**Results for crystals that contain sulfur: effective hole mass, minimum direct gap and effective electron mass**

For 13 crystals that contain sulfur, the effective hole mass, minimum direct gap and effective electron mass were computed at the SCAN level in VASP and are listed here. Before these calculations, all structures had already been relaxed with r2SCAN. The mean atomic mass needed no calculation beyond the formula.

```
crystal             hole mass (mₑ)  minimum direct gap (eV)  electron mass (mₑ)  mean atomic mass (u)
Zn7Te5SeS (Cm)               0.232                     1.33               0.114                 86.19
Cd3SeS2 (Cm)                 0.350                     1.23               0.127                 80.05
Cd2Ag4GeSnS8 (Pm)            0.427                     0.80               0.142                 69.01
Zn5HgSe2S4 (Cm)              0.422                     1.26               0.147                 67.81
Zn2SeS (Cm)                  0.439                     2.14               0.159                 60.45
Zn2CdS3 (I-4m2)              0.393                     2.07               0.177                 56.56
HfSnS4 (Imma)                0.736                     0.74               0.239                 70.91
Mg2SeS (Cm)                  0.776                     3.57               0.248                 39.91
NaCuH2S2 (Pm)                0.676                     1.91               0.353                 25.45
Pb5TeSe2S2 (I-4m2)           0.295                     0.66               0.568                138.57
LaSc3S6 (Imm2)               0.628                     1.39               0.708                 46.61
CsInMoS4 (F-43m)             0.793                     1.44               0.984                 67.42
CsLiMoS4 (F-43m)             1.248                     1.96               2.977                 52.01
```

The minimum direct gap and the mean atomic mass mostly moved in opposite directions: where the minimum direct gap was larger, the mean atomic mass was usually lower. An exception to this was found in Zn7Te5SeS compared with Cd2Ag4GeSnS8: 1.33 eV against 0.80 eV for the minimum direct gap, which is larger for Zn7Te5SeS, but 86.19 u against 69.01 u for the mean atomic mass, which is higher for Zn7Te5SeS. The minimum direct gap was largest for Mg2SeS (3.57 eV) and smallest for Pb5TeSe2S2 (0.66 eV).